Crystals of four elements and their calculated Debye temperature and elastic constant C11

Using GPAW with PBEsol, we computed the Debye temperature and elastic constant C11 of 14 crystals of four elements, and the table reports the results.

| crystal | structure | elastic Debye temperature (K) | C11 (GPa) |
|---|---|---|---|
| InCdBiTe | R3m | 153.97 | 62 |
| InCd2AgSe4 | I-42m | 179.59 | 65 |
| CsNaGeCl6 | F-43m | 180.08 | 31 |
| Zn2HgTeSe2 | P3m1 | 201.55 | 85 |
| CsRbTiF6 | P3m1 | 207.10 | 47 |
| In3SbAsP | P3m1 | 229.94 | 90 |
| In4SbAs2P | I-42m | 237.21 | 79 |
| AlCd2AgS4 | I-42m | 246.66 | 84 |
| In2CdSiAs4 | I-42m | 262.67 | 90 |
| CaAlBiO | P6_3mc | 272.63 | 101 |
| La2LuScO6 | P-6m2 | 412.07 | 226 |
| TaPbNO2 | P4/mmm | 450.66 | 422 |
| TiAlWC | P-3m1 | 529.18 | 309 |
| WMoSiC | P3m1 | 570.56 | 446 |

Of all entries, WMoSiC shows the highest Debye temperature and InCdBiTe the lowest, at 570.56 K and 153.97 K respectively. In general, the Debye temperature is higher where the elastic constant C11 is higher, with some exceptions. Compared with CsNaGeCl6, InCdBiTe has a higher elastic constant C11 (62 GPa versus 31 GPa) but a Debye temperature that is lower (153.97 K versus 180.08 K), contrary to the general tendency. Averaged over the 5 crystals that contain indium, the Debye temperature is 212.68 K. For the remaining crystals, the average is 341.17 K.